Here we compare 7 bismuth-doped crystals by their maximum gap near the Fermi level and maximum atomic spin moment. The values are not measured but calculated, with r2SCAN in the unnamed code. The geometries were not relaxed with the method used here but beforehand with PBE.

| crystal | crystal structure | defect | max. gap near the Fermi level (eV) | max. spin moment of an atom (μB) |
|---|---|---|---|---|
| SiGeSn2O8 | Cmm2 | Bi-doped, cell of 48 atoms | 0.599 | 0.128 |
| CdSnF6 | R-3 | Bi-doped, +3% biaxial strain in the (0001) plane, cell of 32 atoms | 2.811 | 0.136 |
| ZrHfSi2O8 | I-4m2 | Bi-doped, cell of 48 atoms | 3.989 | 0.155 |
| Si3Ge3N8 | Cc | Bi-doped, cell of 28 atoms | 1.123 | 0.178 |
| ZnSiN2 | Pna2_1 | Bi-doped, cell of 32 atoms | 1.251 | 0.206 |
| CsCaCl3 | Cmmm | Bi-doped, −1.5% biaxial strain in the (110) plane, cell of 30 atoms | 2.823 | 0.290 |
| MnZn2Te3 | Imm2 | Bi-doped, cell of 36 atoms | 1.210 | 4.351 |

Ordering the crystals by maximum atomic spin moment does not bring any evident order to their maximum gap near the Fermi level. If we separate the 4 crystals that contain silicon from the rest, we find a mean maximum atomic spin moment of 0.167 μB for them and of 1.592 μB for the others.